The table below lists the distance to the site's neighbours and substitution energy of 7 point defects in crystals that contain nitrogen. I calculated all values with MACE-MPA-0 in MACE.

| crystal | crystal structure | defect | mean distance to neighbours (Å) | substitution energy (eV) |
|---|---|---|---|---|
| Si2GeN4 | I-42d | B-doped, cell of 28 atoms | 1.6142 | -0.09 |
| Al2GaN3 | R3 | B-doped, cell of 48 atoms | 1.6700 | 0.42 |
| BN | – | Zn-doped, sheet, cell of 32 atoms | 1.8340 | 3.74 |
| Ga2CuSiN4 | P-6m2 | Al-doped, cell of 32 atoms | 1.9959 | -0.47 |
| HfTi2CN2 | P-3m1 | Bi-doped, cell of 24 atoms | 2.3723 | 7.87 |
| Sc5InN6 | Cmmm | S-doped, cell of 24 atoms | 2.4420 | 1.21 |
| RbScCdN2 | P-4m2 | Cs-doped, cell of 30 atoms | 3.2472 | 0.01 |

In this table Bi-doped HfTi2CN2 has the highest substitution energy, 7.87 eV, and Al-doped Ga2CuSiN4 the lowest, -0.47 eV. In this table I find no clear relation between the substitution energy and the distance to the site's neighbours. Each defect is neutral, and any atom added or removed is exchanged with its pure element.